Here we look at 6 crystals of two elements. Their density of states at the Fermi level and Fermi velocity, given in the table, come from calculations with WC carried out in Elk. Before these calculations, the structures were relaxed with PBEsol, a different method.

| crystal | DOS at the Fermi level (states/eV per atom) | mean Fermi velocity (×10⁵ m/s) |
|---|---|---|
| YGa2 (P6/mmm) | 0.4 | 6.56 |
| BaGa2 (P6/mmm) | 0.8 | 2.71 |
| CuO (rock salt) | 0.7 | 4.76 |
| NiSi2 (fluorite) | 0.3 | 6.68 |
| CaGa2 (P6/mmm) | 0.4 | 7.25 |
| NiSi2 (I4/mmm) | 0.6 | 6.32 |

The Fermi velocity and the density of states at the Fermi level tend to move in opposite directions: where the Fermi velocity is higher, the density of states at the Fermi level is usually lower. A case that runs against it is CaGa2, whose Fermi velocity of 7.25 ×10⁵ m/s exceeds the 6.68 ×10⁵ m/s of NiSi2 (fluorite), while its density of states at the Fermi level of 0.4 states/eV per atom is higher than the value for NiSi2 (fluorite), 0.3 states/eV per atom. Of all the crystals in the table, BaGa2 has the highest density of states at the Fermi level, 0.8 states/eV per atom, and NiSi2 (fluorite) the lowest, 0.3 states/eV per atom.